**Point defects in crystals that contain gold compared by density of states near the Fermi level and distance to the site's neighbours**

Listed here are 10 point defects in crystals that contain gold with their density of states near the Fermi level and distance to the site's neighbours, all calculated at the PBE level using Quantum ESPRESSO.

\begin{tabular}{lrrrr}
\hline
crystal & crystal structure & defect & DOS within 0.4 eV of the Fermi level (states/eV per atom) & mean distance to neighbours (Å) \\
\hline
MgAu & CsCl type & Zn-doped, cell of 32 atoms & 0.296 & 2.8929 \\
NaAu2 & cubic Laves & Pb-doped, cell of 24 atoms & 0.315 & 3.3588 \\
InAu & P4/mmm & Li-doped, cell of 32 atoms & 0.327 & 3.0428 \\
CuAu7 & Fm-3m & Mn-doped, cell of 32 atoms & 0.330 & 2.9189 \\
In3Au4Sn & Pmm2 & 12.5\% Ag & 0.332 & 2.9716 \\
In7Au4Sn & P-43m & Pb-doped, cell of 24 atoms & 0.384 & 2.9798 \\
Tl2Au & I4/mcm & 6.25\% Pb & 0.447 & 3.5752 \\
Hf2Au & I4/mmm & 5.56\% Nb & 0.545 & 3.0885 \\
CoCu2AuSn4 & P3m1 & 25\% In & 0.561 & 2.7062 \\
Ti2CuAu & P4mm & 25\% Zr & 0.618 & 2.9937 \\
\hline
\end{tabular}

Knowing the distance to the site's neighbours of a crystal here says little about its density of states near the Fermi level. Although their distances to the site's neighbours are close, at 2.9716 Å for In3Au4Sn with 12.5% Ag and 2.9937 Å for Ti2CuAu with 25% Zr, the densities of states near the Fermi level differ clearly: 0.332 states/eV per atom against 0.618 states/eV per atom. Of the crystals listed, 3 contain copper. Their mean density of states near the Fermi level is 0.503 states/eV per atom, compared with 0.378 states/eV per atom for the rest. Of these crystals, Ti2CuAu with 25% Zr has the highest density of states near the Fermi level, at 0.618 states/eV per atom, whilst Zn-doped MgAu has the lowest density of states near the Fermi level, at 0.296 states/eV per atom.